Calculated values: minimum optical phonon frequency, band gap and lattice parameter c of crystals of space group P-42m that contain selenium

Calculations with PBEsol in VASP 6.6.1 supplied the minimum optical phonon frequency, band gap and lattice parameter c of the 8 crystals of space group P-42m that contain selenium shown in the table.

```
crystal     min. optical phonon at Γ (cm⁻¹)  band gap (eV)  c (Å)
Zn4TeSe2S                                68           1.00   5.68
Zn4Te2SeS                                63           0.91   5.77
Mg4Te2SeS                                56           1.69   6.07
In2CdSe4                                 51           0.87   5.92
Cd4Te2SeS                                38           0.42   6.21
Li2AuAsSe4                               20           0.00   5.74
Hg4TeSe2S                                12           0.00   6.16
ZrHf2TiSe8                              -41           0.22   6.52
```

Zn4TeSe2S shows the highest minimum optical phonon frequency in the table (68 cm⁻¹), while ZrHf2TiSe8 shows the lowest minimum optical phonon frequency (-41 cm⁻¹). The band gap and the minimum optical phonon frequency tend to rise together in this table. One departure from the trend concerns ZrHf2TiSe8 and Li2AuAsSe4. The band gap is 0.22 eV for ZrHf2TiSe8 and 0.00 eV for Li2AuAsSe4, while the minimum optical phonon frequency is -41 cm⁻¹ and 20 cm⁻¹ respectively, so the minimum optical phonon frequency of ZrHf2TiSe8 is lower. The 5 crystals that contain sulfur have a mean minimum optical phonon frequency of 47 cm⁻¹. For the others, the mean is 10 cm⁻¹.

In the table, negative phonon frequencies denote imaginary frequencies, which indicate that the structure is not stable in this form.